### Results for crystals of three elements: band gaps

This table holds calculated values of band gaps for 10 crystals of three elements. The calculations used PBE+D3 and were run in GPAW. Before these calculations, all structures were relaxed with a different method, PBEsol. The mean atomic mass listed here is derived from the formula rather than calculated.

| crystal | structure | mean atomic mass (u) | band gap (eV) |
|---|---|---|---|
| InAu3Bi | P2/m | 182.94 | 0.0 |
| Mg5CdO6 | R3 | 27.49 | 2.4 |
| Al2Ga3Sb5 | Imm2 | 87.19 | 0.6 |
| GaIn2P3 | P3m1 | 65.38 | 0.7 |
| Al3GaO6 | Cm | 24.67 | 3.8 |
| MgZn2O3 | Cm | 33.84 | 1.6 |
| Zn3CdSe4 | P3m1 | 78.05 | 0.9 |
| ZnBeHg2 | P2_1 | 118.89 | 0.0 |
| InAgO2 | R-3m | 63.67 | 0.3 |
| BAsO4 | I-4 | 24.95 | 4.5 |

In most pairs of crystals, the one with the higher mean atomic mass has the smaller band gap. Zn3CdSe4 and InAgO2 go against this tendency. Zn3CdSe4 has the higher mean atomic mass (78.05 u against 63.67 u), yet its band gap, 0.9 eV, is larger than that of InAgO2, 0.3 eV. Among the 5 crystals that contain oxygen, the band gap averages 2.5 eV. Outside this group the average is 0.4 eV.